**The density of states near the Fermi level, longitudinal speed of sound, transverse speed of sound and maximum zone-centre phonon frequency without LO shift of crystals that contain copper**

We calculated the density of states near the Fermi level, longitudinal speed of sound, transverse speed of sound and maximum zone-centre phonon frequency without LO shift for 13 crystals that contain copper with PBEsol in the unnamed plane-wave code. The results are given in the table.

```
crystal       structure  DOS within 0.2 eV of the Fermi level (states/eV per atom)  longitudinal speed of sound (km/s)  transverse speed of sound (km/s)  max. phonon at Γ, no LO shift (cm⁻¹)
ZnCuAgPt           Pmm2                                                       0.30                                 4.1                             1.717                                   203
Al2CuRh3         P4/mmm                                                       0.52                                 6.2                             3.328                                   371
Cu2PtRh           I-4m2                                                       1.29                                 4.8                             2.266                                   236
CuAg            WC type                                                       0.31                                 4.4                             2.052                                   218
Cu3Ag3Sn2         P-6m2                                                       0.26                                 4.0                             1.899                                   193
CuSn4              Ccce                                                       0.43                                 3.3                             1.517                                   159
AlCu6Rh           P-6m2                                                       0.37                                 5.3                             2.572                                   290
Cu3Rh              Cmmm                                                       0.71                                 5.3                             2.625                                   280
InCuAu2          I4/mmm                                                       0.28                                 3.4                             1.161                                   163
TiAlCuRh          F-43m                                                       0.80                                 5.9                             2.747                                   300
Al2CuRu3          P-3m1                                                       1.07                                 6.4                             3.453                                   352
CuAgSn     half-Heusler                                                       0.35                                 3.8                             1.655                                   189
Cu2AgPt            P4mm                                                       0.35                                 4.3                             1.947                                   239
```

- When the crystals were compared by transverse speed of sound and by density of states near the Fermi level, a higher transverse speed of sound was mostly matched by a higher density of states near the Fermi level.
- One exception was Al2CuRh3. Its transverse speed of sound of 3.328 km/s was higher than the 2.266 km/s of Cu2PtRh, but its density of states near the Fermi level of 0.52 states/eV per atom was lower than the 1.29 states/eV per atom of Cu2PtRh.
- The density of states near the Fermi level was highest for Cu2PtRh and lowest for Cu3Ag3Sn2, with values of 1.29 states/eV per atom and 0.26 states/eV per atom.